### Crystals with the half-Heusler structure: Fermi velocity, lattice parameter a and density

We calculate the Fermi velocity, lattice parameter a and density of 7 crystals with the half-Heusler structure with PBEsol in SIESTA and collect the values in the table below.

```
crystal  mean Fermi velocity (×10⁵ m/s)  a (Å)  density (g/cm³)
VNiSi                             1.389  5.430             5.71
TaNiSi                            3.881  5.613            10.06
NbNiSi                            3.148  5.622             6.72
MgPtSb                            8.018  6.304             9.05
InAgAu                           11.335  6.397            10.65
NaScSn                            4.302  6.714             4.10
CaHgBi                            5.056  7.135             8.22
```

VNiSi shows the smallest lattice parameter a, 5.430 Å, and CaHgBi the largest, 7.135 Å. The table shows a tendency for the lattice parameter a to increase with the Fermi velocity. MgPtSb breaks the pattern relative to NaScSn. Its Fermi velocity is higher (8.018 ×10⁵ m/s against 4.302 ×10⁵ m/s), and still its lattice parameter a is smaller (6.304 Å against 6.714 Å). The series VNiSi 5.430 Å, NbNiSi 5.622 Å, TaNiSi 5.613 Å replaces one element by the next member of its group, and the lattice parameter a changes direction along the way.